Calculated maximum atomic spin moments: crystals that contain vanadium

The table below collects the maximum atomic spin moments for 11 crystals that contain vanadium, computed with PBE in GPAW. One thing to keep in mind is that the structures were relaxed beforehand with a different method, PBEsol. One column doesn't come from the calculations at all. The mean atomic mass follows directly from each formula.

| crystal | structure | mean atomic mass (u) | max. spin moment of an atom (μB) |
|---|---|---|---|
| Li2VSe2 | P-4m2 | 45 | 2.4 |
| V3Mn3Sn2 | P-6m2 | 69 | 1.5 |
| TiVMn2B2 | Fmm2 | 38 | 0.2 |
| VNiSiGe | Pmn2_1 | 53 | 0.7 |
| ZrVIrSi2 | I-4m2 | 78 | 1.6 |
| V3PtSi4 | Pm | 58 | 0.5 |
| HfVO4 | R-3m | 49 | 1.1 |
| VSbO4 | I-4m2 | 39 | 1.6 |
| LiVCl4 | I4_1md | 33 | 1.8 |
| Ti2V3Ge3 | P6_3/mcm | 58 | 0.8 |
| V3Mn3SnPb | P-6m2 | 80 | 1.3 |

Of all the crystals here, Li2VSe2 gives the largest maximum atomic spin moment, 2.4 μB, and TiVMn2B2 the smallest maximum atomic spin moment, 0.2 μB. There is no obvious connection in this table between the maximum atomic spin moment of a crystal and its mean atomic mass.